Calculated values of degree of spin polarisation near the Fermi level and basal-plane Drude plasma energy are given below for 11 crystals of three elements. All calculations were performed with PBE in VASP.

```
crystal   structure  degree of spin polarisation (%)  basal-plane Drude plasma energy (eV)
TiAlP2        P-4m2                            66.88                                  2.54
Co2Cu2Ag        R3m                            66.49                                  6.57
Fe2CoNi       P-6m2                            65.97                                  5.45
NiCu2Ru      P4/mmm                            44.30                                  4.81
CoNiSn2      P4/mmm                            40.67                                  4.81
HfVGe2         R-3m                            35.01                                  3.04
TlCo2S2      I4/mmm                            29.12                                  4.10
Al3Co2Ni      P-3m1                            18.50                                  5.04
CsNi2Se2     I4/mmm                            16.49                                  3.57
Hf2CrN3       P-3m1                            10.87                                  5.36
CoCuRu         I4mm                             0.07                                  5.56
```

The highest basal-plane Drude plasma energy in the table is found for Co2Cu2Ag (6.57 eV), the lowest for TiAlP2 (2.54 eV). In these data, the basal-plane Drude plasma energy gives no clear indication of the degree of spin polarisation near the Fermi level. Values of degree of spin polarisation near the Fermi level of 65.97 % for Fe2CoNi and 10.87 % for Hf2CrN3 are found, despite nearly equal values of basal-plane Drude plasma energy of 5.45 eV and 5.36 eV.